## Crystals that contain tin: minimum direct gaps

For 13 crystals that contain tin, minimum direct gaps were computed with PBE0, using the unnamed code, and are collected below. Before these calculations, all crystal structures had been relaxed with r2SCAN. The column for mean atomic mass is fixed by each formula and was not calculated.

```
crystal,structure,mean atomic mass (u),minimum direct gap (eV)
Ba4Zr3SnO12,P4/mmm,56.7,5.4
Ca2SnO4,Imma,37.6,4.9
Cd2SnO4,Imma,58.2,2.6
Si4Sn,C2/m,46.2,1.6
HfSn3O8,P-42m,55.2,4.1
Sn9Pb3O16,C222,69.5,1.8
Ba3Ti2SnO9,Cmmm,51.4,4.6
SnO2,P4_2/nmc,50.2,3.5
CdSnO3,R-3,55.8,3.6
Mg2SnO4,Imma,33.0,5.2
Zn2SnO4,Imma,44.8,3.5
Hf3SnO8,P-43m,65.2,6.6
Ge3Sn9O16,C222,55.1,3.0
```

Knowing the mean atomic mass of a crystal here says little about its minimum direct gap. Hf3SnO8 has the largest minimum direct gap of the set, 6.6 eV, while the smallest minimum direct gap is that of Si4Sn, 1.6 eV.